**Films with (001) faces, calculated work function, mean nearest-neighbour distance, surface energy and density of states near the Fermi level**

Calculated work function, mean nearest-neighbour distance, surface energy and density of states near the Fermi level of 7 films with (001) faces (PBEsol, the unnamed code).

| crystal | crystal structure | film | work function (eV) | mean nearest-neighbour distance (Å) | surface energy (J/m²) | DOS within 0.2 eV of the Fermi level (states/eV per atom) |
|---|---|---|---|---|---|---|
| TiSi2(001) | Fddd | 12.8 Å | 3.715 | 2.51 | 2.152 | 0.59 |
| LuS(001) | rock salt | 13.3 Å | 2.529 | 2.60 | 0.656 | 0.38 |
| WSi2(001) | I4/mmm | 11.7 Å | 4.502 | 2.56 | 2.828 | 0.51 |
| Nb2VSi6(001) | C222 | 19.5 Å | 3.935 | 2.52 | 2.425 | 0.61 |
| CoRh(001) | C2/m | 7.9 Å | 4.915 | 2.49 | 2.660 | 1.45 |
| TiSiGe(001) | C2/c | 6.5 Å | 4.012 | 2.57 | 1.933 | 0.95 |
| LiAlSi(001) | P4/nmm | 19.9 Å | 3.151 | 2.61 | 0.419 | 0.17 |

Crystals with a larger work function mostly have a higher surface energy. CoRh(001) is an exception: its work function is larger than that of WSi2(001) (4.915 eV against 4.502 eV), yet its surface energy is lower (2.660 J/m² against 2.828 J/m²). The surface energy is highest for WSi2(001) (2.828 J/m²) and lowest for LiAlSi(001) (0.419 J/m²).